### Crystals of space group Pmmm that contain cobalt: net spin moment per atom and Fermi velocity

The table below lists the calculated net spin moment per atom and Fermi velocity of 9 crystals of space group Pmmm that contain cobalt, obtained with r2SCAN in VASP 6.6.1. These values were computed on structures relaxed beforehand with PBE. Only the mean atomic mass was obtained without calculation, simply from the formula.

```
crystal	net moment per atom (μB)	mean Fermi velocity (×10⁵ m/s)	mean atomic mass (u)
TiAlCoPt	0.326	4.17	82.2
CoNiRu2	0.591	3.45	79.9
CoNiPt2	0.936	3.41	126.9
Co2NiIr	1.379	3.03	92.2
MnCoNiPd	1.685	4.62	69.7
MnCoNiPt	1.696	5.04	91.9
MnCoNi2	1.706	4.22	57.8
MnCo3	2.155	3.30	57.9
MnFe2Co	2.622	3.86	56.4
```

Next, set mean atomic mass against net spin moment per atom. On the whole, the crystals with a higher mean atomic mass are those with a smaller net spin moment per atom. Against the tendency, CoNiPt2 combines a higher mean atomic mass than TiAlCoPt (126.9 u against 82.2 u) with a net spin moment per atom that is larger (0.936 μB against 0.326 μB).